Mean nearest-neighbour distance, formation energy, density and maximum zone-centre phonon frequency without LO shift across crystals of space group P-43m

The table lists the mean nearest-neighbour distance, formation energy, density and maximum zone-centre phonon frequency without LO shift of 12 crystals of space group P-43m, which we calculate with PET-OMat-S in UPET.

```
crystal   mean nearest-neighbour distance (Å)  formation energy (eV/atom)  density (g/cm³)  max. phonon at Γ, no LO shift (cm⁻¹)
Na3CaYS4                                 2.71                       -1.36             2.19                                   311
Ca4GeBr4                                 2.95                       -1.42             2.81                                   212
Al4PN3                                   2.00                       -0.97             2.92                                   561
Mg3Zn3P4                                 2.52                       -0.28             3.26                                   304
Mg3Ag2S4                                 2.54                       -0.88             3.39                                   313
TiSi3Ge4                                 2.46                        0.23             3.79                                   354
Sc3InN4                                  2.13                       -1.24             4.23                                   600
TaCu3S4                                  2.34                       -0.63             4.91                                   412
ZnCd3Te4                                 2.76                       -0.46             5.48                                   153
Nb4GeC3                                  2.17                        0.17             6.01                                   601
Zn3Hg3P4                                 2.59                        0.24             6.97                                   239
Ta4GeC3                                  2.16                        0.11            10.56                                   654
```

In most cases, the crystal with the higher density also has the higher formation energy. Sc3InN4 departs from this trend: its density is higher than that of Mg3Zn3P4 (4.23 g/cm³ against 3.26 g/cm³), yet its formation energy is lower (-1.24 eV/atom against -0.28 eV/atom). ZnCd3Te4 and TiSi3Ge4 form a further counterexample. Although ZnCd3Te4 has the higher density (5.48 g/cm³ versus 3.79 g/cm³), it has a lower formation energy, with -0.46 eV/atom against 0.23 eV/atom for TiSi3Ge4. Ta4GeC3 has the highest density in the table (10.56 g/cm³), and Na3CaYS4 has the lowest density (2.19 g/cm³).